### The mean nearest-neighbour distance, effective electron mass, band gap and density of crystals that contain magnesium

The table below lists the mean nearest-neighbour distance, effective electron mass, band gap and density of 15 crystals that contain magnesium, all of which were calculated with PBE in VASP.

| crystal | structure | mean nearest-neighbour distance (Å) | electron mass (mₑ) | band gap (eV) | density (g/cm³) |
|---|---|---|---|---|---|
| MgWH2O5 | P-1 | 1.55 | 3.31 | 4.6 | 4.3 |
| MgTaNbO6 | P4_2nm | 2.00 | 1.36 | 2.5 | 6.2 |
| MgCd2PbO4 | Amm2 | 2.14 | 0.72 | 1.0 | 6.2 |
| Mg3B2S6 | Pnnm | 2.03 | 0.71 | 1.8 | 2.3 |
| MgH2SeO5 | C2/c | 1.49 | 0.57 | 3.4 | 3.0 |
| Mg2ZrTiO6 | Amm2 | 1.93 | 0.53 | 3.0 | 3.4 |
| MgCdC2S6 | R-3 | 1.90 | 0.51 | 0.9 | 3.0 |
| BaMgSe2 | R-3m | 2.97 | 0.43 | 1.8 | 4.7 |
| Sr2MgTeO6 | Fm-3m | 2.13 | 0.36 | 2.2 | 5.5 |
| MgO | rock salt | 2.12 | 0.34 | 4.5 | 3.5 |
| Mg2ZnCd3O6 | C2/m | 2.22 | 0.17 | 0.6 | 6.5 |
| Mg3Zn5Te8 | Pm | 2.70 | 0.13 | 1.4 | 4.5 |
| Mg2AsF | R3m | 2.26 | 0.12 | 1.0 | 3.1 |
| MgHgS2 | P3m1 | 2.51 | 0.12 | 0.8 | 4.8 |
| MgZn2Cd3Hg2Te8 | C2 | 2.75 | 0.05 | 0.5 | 5.8 |

On the whole, crystals with a larger effective electron mass tend to have a smaller mean nearest-neighbour distance, although the trend is not without exceptions. The comparison between MgCd2PbO4 and MgCdC2S6 runs the other way. Although the effective electron mass of MgCd2PbO4 is larger, at 0.72 mₑ against 0.51 mₑ, its mean nearest-neighbour distance is larger, at 2.14 Å against 1.90 Å. As is usual for PBE, the volumes are expected to come out slightly too large, and the densities correspondingly slightly too low.